Calculations with PBEsol in VASP supplied the mean nearest-neighbour distance, surface energy, band gap and work function shown below for 12 films that contain oxygen.

| crystal | crystal structure | film | mean nearest-neighbour distance (Å) | surface energy (J/m²) | band gap (eV) | work function (eV) |
|---|---|---|---|---|---|---|
| CoCuO4(100) | Cmmm | 12.1 Å | 1.82 | 0.9 | 0.000 | 7.49 |
| TiIrO4(010) | Cmmm | 6.5 Å | 1.91 | 0.9 | 0.000 | 5.97 |
| OsO2(100) | rutile | 4.5 Å | 1.92 | 2.1 | 0.000 | 5.33 |
| MgZn2CdO4(010) | Amm2 | 11.8 Å | 1.95 | 2.4 | 0.000 | 5.50 |
| Ti2O3(100) | Pnma | 15.6 Å | 2.00 | 1.6 | 0.000 | 5.10 |
| Ce2BiO2(101) | I4/mmm | 7.6 Å | 2.42 | 1.0 | 0.000 | 2.11 |
| LaO(110) | rock salt | 10.8 Å | 2.47 | 1.5 | 0.000 | 2.69 |
| AgO(001) | I4_1/a | 4.6 Å | 2.03 | 1.0 | 0.000 | 5.59 |
| ZnO(110) | rock salt | 4.5 Å | 2.08 | 1.8 | 0.000 | 4.99 |
| NiO2(110) | I4/m | 13.3 Å | 1.84 | 0.8 | 0.000 | 7.55 |
| NbCoO4(100) | C2/m | 11.5 Å | 1.87 | 1.6 | 0.000 | 6.83 |
| SrZrO2(11-20) | R3m | 3.6 Å | 2.14 | 0.5 | 0.000 | 2.46 |

At one end of the range stands LaO(110), with a mean nearest-neighbour distance of 2.47 Å. At the other stands CoCuO4(100), with 1.82 Å. There is a general tendency for the mean nearest-neighbour distance to be smaller in crystals with a larger work function. The tendency does not hold for AgO(001) and OsO2(100). With a work function of 5.59 eV, AgO(001) exceeds OsO2(100) (5.33 eV), while its mean nearest-neighbour distance of 2.03 Å is larger than the 1.92 Å of OsO2(100).